Crystals of space group Imma compared by volume per atom and formation energy

Using PET-OMAD-S in UPET, we obtained the volume per atom and formation energy of 8 crystals of space group Imma. The table shows them.

```
crystal  volume per atom (Å³)  formation energy (eV/atom)
AlCuAg                   14.3                      -0.119
ZrTi3N4                  10.0                      -1.913
Si2C                     12.2                       0.385
Ge2C                     14.8                       0.513
TaWC2                    10.6                      -0.240
HgPtPb                   21.7                      -0.073
Si2GeN4                   8.8                      -0.777
Sn2C                     20.3                       0.593
```

A trend links the two properties. When the volume per atom is larger, the formation energy is usually higher as well. HgPtPb and Ge2C go against this trend. The volume per atom of HgPtPb is larger (21.7 Å³ against 14.8 Å³). Yet its formation energy is lower: -0.073 eV/atom against 0.513 eV/atom. Along Si2C 12.2 Å³, Ge2C 14.8 Å³, Sn2C 20.3 Å³, the volume per atom goes up at each step. The series differs in one element, which moves down its group.